Table of crystals of space group P4/mmm with their density and volume per atom

The table lists the density and volume per atom of 10 crystals of space group P4/mmm, calculated with PET-OMat-S in UPET. We take the mean atomic mass from the chemical formula. No calculation is needed for it.

```
crystal    density (g/cm³)  mean atomic mass (u)  volume per atom (Å³)
Ca2TiNbO6             4.18                 31.69                  12.6
HfSnO4                8.97                 60.20                  11.1
TiW                  11.61                115.85                  16.6
LiLaIn6               6.75                104.35                  25.7
Y6AlPbC2              5.60                 79.16                  23.5
Sc2InBiN4             7.27                 58.72                  13.4
BaZrAl2O6             5.83                 37.85                  10.8
NbCrCN                6.79                 42.73                  10.4
Zn2Al3Ni5             6.98                 50.52                  12.0
NbAlRu6              10.46                 90.79                  14.4
```

- The smallest volume per atom belongs to NbCrCN (10.4 Å³), the largest volume per atom to LiLaIn6 (25.7 Å³).
- When we move to crystals whose volume per atom is larger, the mean atomic mass mostly becomes higher too.
- Ca2TiNbO6 runs against this tendency: its volume per atom is larger than that of HfSnO4 (12.6 Å³ against 11.1 Å³), yet its mean atomic mass is lower (31.69 u against 60.20 u).
- The 3 crystals that contain oxygen have a mean volume per atom of 11.5 Å³, the others a mean of 16.6 Å³.